Minimum direct gaps calculated for crystals that contain potassium

For 13 crystals that contain potassium, the minimum direct gaps were calculated with HSE06@PBE, using GPAW. The results are given in the table below. Before these calculations, the structures were relaxed with LDA. The mean atomic mass in the table is not a result of the calculations. It follows directly from the formula.

```
crystal	minimum direct gap (eV)	mean atomic mass (u)
KNaH2 (P4/mmm)	3.735	16.0
KTlTeCl6 (P4_2/mmc)	3.314	64.9
KNa5S6 (Amm2)	2.879	28.9
K2WSnF12 (Cmmm)	4.761	38.0
KLi2BN2 (I4/mmm)	5.338	15.3
K2SeBr6 (Fm-3m)	2.856	70.7
K4CdP2 (R-3m)	1.773	47.2
RbKGe2O3 (R-3m)	1.964	45.4
KMgSb (P4/nmm)	1.965	61.7
K2Pb2Se5 (C2/c)	1.826	98.6
K5AuBiP (P6_3mc)	1.128	79.1
K5AuSbP (P6_3mc)	1.421	68.1
KNbO3 (P4mm)	4.293	36.0
```

Of the crystals in the table, KLi2BN2 has the largest minimum direct gap, at 5.338 eV, and K5AuBiP has the smallest, at 1.128 eV. In most cases, a higher mean atomic mass goes together with a smaller minimum direct gap. Compare K2SeBr6 and K4CdP2: the mean atomic mass is higher for K2SeBr6 (70.7 u as opposed to 47.2 u), yet the minimum direct gap of K2SeBr6 is larger, at 2.856 eV against 1.773 eV. Another exception is KTlTeCl6 compared with RbKGe2O3. The mean atomic mass of KTlTeCl6 is higher, at 64.9 u versus 45.4 u, but its minimum direct gap (3.314 eV) is larger than that of RbKGe2O3 (1.964 eV). The 3 crystals that contain phosphorus have a mean minimum direct gap of 1.441 eV. For the others, the mean is 3.293 eV.